The table below lists the band gap, electron affinity and ionisation energy of 13 films that contain oxygen, all calculated with PBE0 in the unnamed code. The geometries entering these calculations come from an earlier relaxation with PBEsol.

| crystal | crystal structure | film | band gap (eV) | electron affinity (eV) | ionisation energy (eV) |
|---|---|---|---|---|---|
| Bi2SeO2(100) | I4/mmm | 3.9 Å | 3.0 | 2.799 | 5.778 |
| ScZnInO4(11-20) | R3m | 8.5 Å | 4.2 | 2.522 | 6.708 |
| AlBiO3(11-20) | R3c | 10.7 Å | 4.0 | 2.936 | 6.906 |
| MgGaInO4(11-20) | R3m | 6.7 Å | 4.1 | 3.337 | 7.439 |
| KLaTi2O6(100) | I-42m | 10.9 Å | 4.7 | 2.859 | 7.564 |
| LaAlO3(11-20) | R-3c | 10.7 Å | 6.0 | 1.659 | 7.617 |
| Si2N2O(110) | Cmc2_1 | 18.8 Å | 6.0 | 2.024 | 8.034 |
| Al2Ga2SiO8(001) | C2/m | 7.5 Å | 4.0 | 4.098 | 8.091 |
| ScTaO4(100) | Cmmm | 13.3 Å | 3.0 | 5.118 | 8.166 |
| Ti2GeSnO8(010) | Immm | 9.8 Å | 3.4 | 5.615 | 9.005 |
| TiGeO4(010) | Cmmm | 16.1 Å | 3.4 | 5.798 | 9.218 |
| TiO2(100) | Pbcn | 4.5 Å | 5.5 | 3.906 | 9.420 |
| SiGeO4(110) | I4_1md | 6.5 Å | 5.6 | 4.536 | 10.144 |

The electron affinity ranges from 1.659 eV for LaAlO3(11-20) to 5.798 eV for TiGeO4(010). There is a general tendency in the table for the ionisation energy to be higher when the electron affinity is larger. An exception is found in AlBiO3(11-20) and Si2N2O(110), where the crystal with the larger electron affinity, AlBiO3(11-20) (2.936 eV against 2.024 eV), has the lower ionisation energy, 6.906 eV against 8.034 eV. Another case of this kind is Bi2SeO2(100) compared with LaAlO3(11-20). Although the electron affinity of Bi2SeO2(100) (2.799 eV) is larger than that of LaAlO3(11-20) (1.659 eV), the ionisation energy of Bi2SeO2(100) (5.778 eV) is lower than that of LaAlO3(11-20) (7.617 eV). Taking the 3 crystals that contain germanium as one group and the rest as another, the mean electron affinity comes to 5.316 eV and 3.126 eV.